## Table of minimum optical phonon frequency, maximum zone-centre phonon frequency without LO shift and formation energy for crystals of space group P3m1

The following table contains calculated values: the minimum optical phonon frequency, maximum zone-centre phonon frequency without LO shift and formation energy of 9 crystals of space group P3m1, obtained with LDA in CP2K.

```
crystal    min. optical phonon at Γ (cm⁻¹)  max. phonon at Γ, no LO shift (cm⁻¹)  formation energy (eV/atom)
InAgSe2                               26.5                                   222                      -0.285
In4TeSe2S                             18.0                                   252                      -0.460
Cd3SeS2                               32.8                                   298                      -0.617
In6As5P                               27.9                                   317                      -0.207
ZnSnAsP                               50.8                                   326                      -0.128
CdSiSb2                               30.9                                   342                       0.224
In2PN                                 58.3                                   502                      -0.030
Si3Sn2C                               56.5                                   722                       0.403
Si4SnC5                              110.9                                   931                       0.067
```

The formation energy is highest for Si3Sn2C, at 0.403 eV/atom, and lowest for Cd3SeS2, at -0.617 eV/atom. In general, a higher maximum zone-centre phonon frequency without LO shift goes together with a higher formation energy. An exception is Cd3SeS2. Its maximum zone-centre phonon frequency without LO shift of 298 cm⁻¹ exceeds the 222 cm⁻¹ of InAgSe2, but its formation energy, -0.617 eV/atom, is lower than that of InAgSe2, -0.285 eV/atom. Averaged over the 3 crystals that contain silicon, the formation energy is 0.231 eV/atom. For the remaining crystals the mean is -0.288 eV/atom.